The table below summarises the basal-plane lattice thermal conductivity at 300 K and density of 7 crystals that contain strontium. All values were obtained from PET-OMAD-S calculations performed in UPET.

| crystal | basal-plane lattice thermal conductivity at 300 K (W/(m K)) | density (g/cm³) |
|---|---|---|
| Sr2HgN2 (I4/mmm) | 5 | 6.80 |
| SrWO4 (I4_1/a) | 2 | 6.44 |
| Sr2CaTe3 (P-3m1) | 6 | 4.82 |
| SrZn2P2 (P-3m1) | 9 | 4.68 |
| Sr2CaSe3 (P-3m1) | 7 | 4.44 |
| SrMg2Sb2 (P-3m1) | 6 | 4.27 |
| SrBe2N2 (I4/mcm) | 18 | 3.81 |

The density and the basal-plane lattice thermal conductivity at 300 K broadly move in opposite directions: where the former is higher, the latter is usually lower. Comparing SrZn2P2 with SrMg2Sb2 illustrates a departure from the trend. With a density of 4.68 g/cm³ against 4.27 g/cm³, SrZn2P2 might be expected to follow the pattern, yet its basal-plane lattice thermal conductivity at 300 K of 9 W/(m K) is higher than the 6 W/(m K) found for SrMg2Sb2. Of the crystals considered, SrBe2N2 has the highest basal-plane lattice thermal conductivity at 300 K, at 18 W/(m K), whereas SrWO4 has the lowest, at 2 W/(m K).